# Computed effective electron mass, density and bulk modulus for crystals of space group P4/mmm

The table below lists effective electron mass, density and bulk modulus for 11 crystals of space group P4/mmm, calculated with LDA in VASP.

```
crystal,electron mass (mₑ),density (g/cm³),bulk modulus (GPa)
Mg2ZrSnO6,0.26,4.589,178
CsPbBrCl2,0.17,4.596,28
Ca2ZrSnO6,0.37,4.903,177
Ca2ZrPbO6,0.33,5.677,161
ZrGe2SnO6,0.29,5.761,182
La2ScAlO6,0.56,6.359,201
BaCaSn2O6,0.21,6.420,170
Sr2ZrPbO6,0.32,6.657,158
BaCaHf2O6,0.46,7.724,187
Ba3ZrHf2O9,0.49,7.899,183
Ba2HfPbO6,0.21,8.588,160
```

Bulk modulus tends to follow effective electron mass: the entries with a larger effective electron mass mostly show a higher bulk modulus. Compare Ca2ZrPbO6 with Mg2ZrSnO6: effective electron mass 0.33 mₑ against 0.26 mₑ, so Ca2ZrPbO6 has the larger effective electron mass. Its bulk modulus, 161 GPa, is still lower than the 178 GPa of Mg2ZrSnO6.